## The formation energy, maximum atomic spin moment and volume per atom of crystals that contain copper from calculation

Using VASP, I obtained the formation energy, maximum atomic spin moment and volume per atom of 8 crystals that contain copper at the PBE+U level. These calculated values are listed in the table. The mean atomic mass follows from the formula and does not depend on the calculations.

```
crystal,structure,mean atomic mass (u),formation energy (eV/atom),max. spin moment of an atom (μB),volume per atom (Å³)
BaCrCuF7,C2,39,-3.057,2.9,13.79
LiCr2Cu3F12,Cmmm,29,-2.454,2.9,12.30
InFeCu2F7,Imma,39,-2.086,3.8,14.15
Nb2Fe2Cu2O9,P-3c1,38,-2.017,4.2,11.40
CrCu4F7,R3m,37,-1.785,3.0,14.86
Gd2Cu6As5,I4/mmm,82,-0.409,6.9,17.54
LaGdCu4Sn4,P4mm,103,-0.409,6.9,21.46
EuCu10P4,C2/m,61,-0.253,6.7,14.19
```

I observe a general tendency for the maximum atomic spin moment to be larger in crystals whose formation energy is higher, with some exceptions. This does not hold for EuCu10P4 and Gd2Cu6As5. Although EuCu10P4 has the higher formation energy (-0.253 eV/atom against -0.409 eV/atom), its maximum atomic spin moment (6.7 μB) is smaller than that of Gd2Cu6As5 (6.9 μB). The 4 crystals that contain fluorine have a mean maximum atomic spin moment of 3.1 μB, compared with 6.2 μB for the remaining ones.